# Minimum direct gap, ionisation energy and electron affinity for a set of films that contain silicon

Given: the minimum direct gap, ionisation energy and electron affinity of 7 films that contain silicon, as calculated with rev-vdW-DF2 in CP2K 2026.2. The geometries come from an earlier relaxation with another method, r2SCAN.

| crystal | crystal structure | film | minimum direct gap (eV) | ionisation energy (eV) | electron affinity (eV) |
|---|---|---|---|---|---|
| BaMgSi(100) | P4/nmm | 4.6 Å | 0.44 | 2.3 | 2.001 |
| Si3Ge2C(11-20) | P3m1 | 3.6 Å | 0.75 | 5.0 | 4.385 |
| Si2GeC(110) | I-42d | 3.5 Å | 1.12 | 5.1 | 4.393 |
| Ag2HgSiTe4(100) | I-42m | 15.7 Å | 0.69 | 5.4 | 4.700 |
| MgSiN2(010) | Pna2_1 | 16.2 Å | 3.22 | 5.7 | 2.739 |
| SiO2(110) | C222_1 | 13.0 Å | 1.68 | 6.5 | 4.803 |
| Y2Si2O7(010) | P2_1/c | 16.2 Å | 4.07 | 6.6 | 2.577 |

The largest minimum direct gap belongs to Y2Si2O7(010), at 4.07 eV, and the smallest minimum direct gap to BaMgSi(100), at 0.44 eV. Crystals with a larger minimum direct gap mostly have a higher ionisation energy. An exception: Si3Ge2C(11-20) has a larger minimum direct gap than Ag2HgSiTe4(100) (0.75 eV against 0.69 eV), and still its ionisation energy of 5.0 eV is lower than that of Ag2HgSiTe4(100), 5.4 eV.